Calculations with r2SCAN+rVV10 in VASP were carried out for 11 crystals that contain magnesium. The table lists the resulting density of states near the Fermi level and Fermi velocity. The crystal structures had been relaxed with PBEsol beforehand. Unlike the other columns, the mean atomic mass came directly from the composition.

| crystal | DOS within 0.2 eV of the Fermi level (states/eV per atom) | mean Fermi velocity (×10⁵ m/s) | mean atomic mass (u) |
|---|---|---|---|
| MgSiBi2 (P3m1) | 0.4 | 3.454 | 117.6 |
| MgHg (R-3m) | 0.4 | 11.874 | 112.4 |
| MgAu (R-3m) | 0.3 | 11.306 | 110.6 |
| LaCeMg2 (Heusler) | 1.8 | 1.509 | 81.9 |
| MgAg (R-3m) | 0.3 | 11.940 | 66.1 |
| MgNi (CsCl type) | 0.6 | 4.111 | 41.5 |
| MgTi (CsCl type) | 0.7 | 2.421 | 36.1 |
| MgTi (WC type) | 1.1 | 2.723 | 36.1 |
| MgTi (P4/mmm) | 0.8 | 3.818 | 36.1 |
| MgNiH2 (P4/mmm) | 0.2 | 8.107 | 21.3 |
| LiMg (R-3m) | 0.4 | 9.385 | 15.6 |

The Fermi velocity ranged from 1.509 ×10⁵ m/s for LaCeMg2 to 11.940 ×10⁵ m/s for MgAg. Crystals with a higher Fermi velocity generally had a lower density of states near the Fermi level.

The trend did not hold for MgHg compared with MgNiH2. Although MgHg had the higher Fermi velocity (11.874 ×10⁵ m/s versus 8.107 ×10⁵ m/s), its density of states near the Fermi level (0.4 states/eV per atom) was higher than that of MgNiH2 (0.2 states/eV per atom). The tendency also failed for MgNi compared with MgSiBi2. The Fermi velocity was higher for MgNi, at 4.111 ×10⁵ m/s against 3.454 ×10⁵ m/s for MgSiBi2, and yet the density of states near the Fermi level of MgNi, at 0.6 states/eV per atom, was higher than the 0.4 states/eV per atom of MgSiBi2. Averaged over the 3 crystals that contain titanium, the Fermi velocity was 2.987 ×10⁵ m/s. For the rest it was 7.711 ×10⁵ m/s.